**Crystals with the Heusler structure and their elastic constant C12 and lattice parameter a**

The following table gives the elastic constant C12 and lattice parameter a for 9 crystals with the Heusler structure. Every entry is the result of an LDA calculation performed with SIESTA 5.4.2.

\begin{tabular}{lrr}
\hline
crystal & C12 (GPa) & a (Å) \\
\hline
CsNa2Sb & 10.57 & 7.85 \\
CsNa2As & 11.62 & 7.54 \\
NaLi2Pb & 21.38 & 6.83 \\
Li2MgPb & 31.84 & 6.66 \\
ZrZnAg2 & 140.08 & 6.42 \\
NiAg2Sn & 138.40 & 6.34 \\
LiGa2Pt & 118.48 & 6.05 \\
LiGa2Ir & 137.97 & 5.99 \\
MnNi2Sn & 174.16 & 5.89 \\
\hline
\end{tabular}

No crystal in the table exceeds MnNi2Sn in elastic constant C12 (174.16 GPa), and none falls below CsNa2Sb (10.57 GPa). By and large, lattice parameter a and elastic constant C12 run against each other in this table. I note an exception in ZrZnAg2 and LiGa2Pt. Although ZrZnAg2 has a larger lattice parameter a (6.42 Å) than LiGa2Pt (6.05 Å), its elastic constant C12 of 140.08 GPa is higher than the 118.48 GPa found for LiGa2Pt. Averaged over the 3 crystals that contain sodium, the elastic constant C12 is 14.52 GPa. For the remaining crystals the mean is 123.49 GPa.